**Formation energy and volume per atom of crystals of space group I-4m2, calculated values**

Using PBEsol in VASP, we calculated the formation energy and volume per atom of 13 crystals of space group I-4m2, which the table below summarizes. The mean atomic mass is not a calculated result but follows directly from the chemical formula.

\begin{tabular}{lrrr}
\hline
crystal & mean atomic mass (u) & formation energy (eV/atom) & volume per atom (Å³) \\
\hline
Al2H2C & 13.60 & 0.1566 & 12.674 \\
Si4GeC5 & 24.50 & -0.1278 & 10.693 \\
ZrSi2C3 & 30.57 & -0.0086 & 12.168 \\
Cu4SiGeO8 & 34.49 & -1.2355 & 10.720 \\
LaNbSiGeO8 & 38.38 & -2.6052 & 12.279 \\
SnBN2Cl & 38.60 & -0.3017 & 13.379 \\
ZrVCoSi2 & 51.45 & -0.6170 & 14.343 \\
In2MoGeS8 & 54.56 & -0.2331 & 37.333 \\
Mg2TaBiN4 & 61.82 & -0.5164 & 12.007 \\
LuNbS4 & 66.02 & -1.2143 & 22.978 \\
ZnBeTeSe & 70.24 & -0.4960 & 22.235 \\
GaIn2As3 & 87.35 & -0.2151 & 26.338 \\
AlGa3In4Sb8 & 104.34 & -0.0815 & 31.620 \\
\hline
\end{tabular}

Values of the volume per atom lie between 10.693 Å³, for Si4GeC5, and 37.333 Å³, for In2MoGeS8. The volume per atom mostly increases together with the mean atomic mass. Compared with Al2H2C, Cu4SiGeO8 has a higher mean atomic mass (34.49 u against 13.60 u) but a smaller volume per atom (10.720 Å³ against 12.674 Å³), contrary to the trend. Crystals that contain indium, 3 in number, have a mean volume per atom of 31.764 Å³, whereas the others have one of 14.348 Å³.